Here are 9 films with (110) faces. We calculated their work function and density of states near the Fermi level with r2SCAN, using GPAW 26.7.0. Before these runs, the structures had already been relaxed, using PBEsol.

| crystal | crystal structure | film | work function (eV) | DOS within 0.2 eV of the Fermi level (states/eV per atom) |
|---|---|---|---|---|
| Au(110) | bcc | 9.2 Å | 5.1 | 0.290 |
| Li2GaIr(110) | F-43m | 10.5 Å | 3.9 | 0.311 |
| ScTaGe4(110) | F222 | 6.6 Å | 4.6 | 0.407 |
| AlCo(110) | CsCl type | 12.0 Å | 4.9 | 0.459 |
| AlPt(110) | P2_13 | 3.4 Å | 4.6 | 0.568 |
| Ti2HgSn(110) | Pmmm | 7.3 Å | 4.2 | 1.107 |
| Ta(110) | bcc | 13.9 Å | 4.8 | 1.174 |
| Ca(110) | fcc | 17.4 Å | 2.9 | 1.210 |
| CuIr(110) | P4/mmm | 7.5 Å | 5.2 | 1.591 |

Sort by the density of states near the Fermi level and look at the work function. It jumps around. No clear relation.